Calculated density and volume per atom for crystals of space group Cmmm

The values in the table are computed ones: the density and volume per atom of 8 crystals of space group Cmmm, from PBE runs in VASP. The mean atomic mass is included for reference and is simply worked out from the formula of each crystal.

| crystal | density (g/cm³) | volume per atom (Å³) | mean atomic mass (u) |
|---|---|---|---|
| PbTe | 8.7 | 31.92 | 167.40 |
| Tb3YPb | 7.2 | 35.47 | 154.58 |
| TeSe3 | 6.0 | 25.08 | 91.13 |
| Zr3SnO8 | 5.5 | 12.98 | 43.36 |
| Sr2B3 | 2.6 | 27.01 | 41.53 |
| Si3Br | 2.2 | 30.38 | 41.04 |
| Zn2Si2N | 4.8 | 13.95 | 40.19 |
| Cl | 1.3 | 43.73 | 35.45 |

The largest volume per atom belongs to Cl (43.73 Å³), the smallest volume per atom to Zr3SnO8 (12.98 Å³). For this set of crystals there is no obvious connection between the density and the volume per atom. Density equals the mean atomic mass divided by the volume per atom. With the mass in u and the volume in Å³, multiplying by 1.6605 gives g/cm³.